## Substitution energy and density of states near the Fermi level of yttrium-doped crystals

The table below lists the substitution energy and density of states near the Fermi level of 8 yttrium-doped crystals, calculated with r2SCAN in GPAW 26.7.0.

<table>
<tr><th>crystal</th><th>crystal structure</th><th>defect</th><th>substitution energy (eV)</th><th>DOS within 0.4 eV of the Fermi level (states/eV per atom)</th></tr>
<tr><td>CdO</td><td>rock salt</td><td>Y-doped, cell of 32 atoms</td><td>-5.713</td><td>0.0</td></tr>
<tr><td>HfB2</td><td>P6/mmm</td><td>Y-doped, cell of 54 atoms</td><td>1.257</td><td>0.1</td></tr>
<tr><td>CaSi2</td><td>R-3m</td><td>Y-doped, cell of 36 atoms</td><td>-0.199</td><td>0.3</td></tr>
<tr><td>SrAl4</td><td>I4/mmm</td><td>Y-doped, cell of 25 atoms</td><td>0.220</td><td>0.3</td></tr>
<tr><td>HfW2</td><td>cubic Laves</td><td>Y-doped, cell of 24 atoms</td><td>1.323</td><td>0.5</td></tr>
<tr><td>SrPd2Ge2</td><td>I4/mmm</td><td>Y-doped, cell of 25 atoms</td><td>-0.340</td><td>0.5</td></tr>
<tr><td>ZrMo2</td><td>cubic Laves</td><td>Y-doped, cell of 24 atoms</td><td>0.913</td><td>0.6</td></tr>
<tr><td>TiVSi2</td><td>Cmmm</td><td>Y-doped, cell of 32 atoms</td><td>-0.159</td><td>0.7</td></tr>
</table>

The highest density of states near the Fermi level in the table belongs to Y-doped TiVSi2 (0.7 states/eV per atom), the lowest to Y-doped CdO (0.0 states/eV per atom). The substitution energy does not follow the density of states near the Fermi level in any clear way here.

The defects are neutral, and their energies are for atoms exchanged with the pure elements.